Here we compare 12 crystals of space group P2_1/m by their formation energy and band gap. Every value comes from a rev-vdW-DF2 calculation in VASP.

```
crystal    formation energy (eV/atom)  band gap (eV)
Pb3TeO6                       −1.1647            1.1
Pb3SeO6                       −1.1481            2.0
SrSnO2                        −2.1711            1.7
ZrTiTeSe3                     −1.1068            0.0
ZnSnO2                        −1.3441            1.1
Pb3SO6                        −1.4820            2.8
Hg2SeS                        −0.1352            0.9
HfPtSe4                       −0.8302            0.5
GeSnTe2                       −0.1835            0.2
WMoSe3S                       −0.7104            0.8
CrCoS2Br2                     −0.7341            0.0
Ge3SO6                        −1.3351            3.0
```

Where the formation energy is higher, the band gap tends to be smaller. Compare Hg2SeS with ZrTiTeSe3. The formation energy is higher for Hg2SeS, −0.1352 eV/atom against −1.1068 eV/atom, and still the band gap of Hg2SeS is larger: 0.9 eV against 0.0 eV. The mean formation energy reaches −1.4408 eV/atom in the 6 crystals that contain oxygen and −0.6167 eV/atom in the remaining crystals.